## Notes on crystals with the Heusler structure that contain aluminium: density and mean nearest-neighbour distance

We look at 9 crystals with the Heusler structure that contain aluminium in this table. The density and mean nearest-neighbour distance were calculated with SevenNet-0, using SevenNet 0.13.0. No calculation is behind the mean atomic mass. You can read it off the formula.

| crystal | density (g/cm³) | mean nearest-neighbour distance (Å) | mean atomic mass (u) |
|---|---|---|---|
| AlFe2Si | 6.28 | 2.4277 | 41.7 |
| Al2CoCu | 6.00 | 2.5130 | 44.1 |
| VMn2Al | 6.33 | 2.5200 | 47.0 |
| NbAlRu2 | 8.97 | 2.6855 | 80.5 |
| Al2CoPt | 9.81 | 2.5678 | 77.0 |
| VAlFe2 | 6.77 | 2.4721 | 47.4 |
| TiAlNi2 | 6.25 | 2.5504 | 48.1 |
| MnAlNi2 | 6.85 | 2.5037 | 49.8 |
| Mn2AlW | 10.34 | 2.5572 | 80.2 |

In most cases a higher mean atomic mass goes with a larger mean nearest-neighbour distance. The tendency does not always hold. For VAlFe2 the mean atomic mass is 47.4 u, for Al2CoCu it is 44.1 u. The mean nearest-neighbour distance of VAlFe2 is 2.4721 Å, which is smaller than the 2.5130 Å of Al2CoCu. Of all crystals here, NbAlRu2 has the largest mean nearest-neighbour distance: 2.6855 Å. AlFe2Si has the smallest mean nearest-neighbour distance: 2.4277 Å.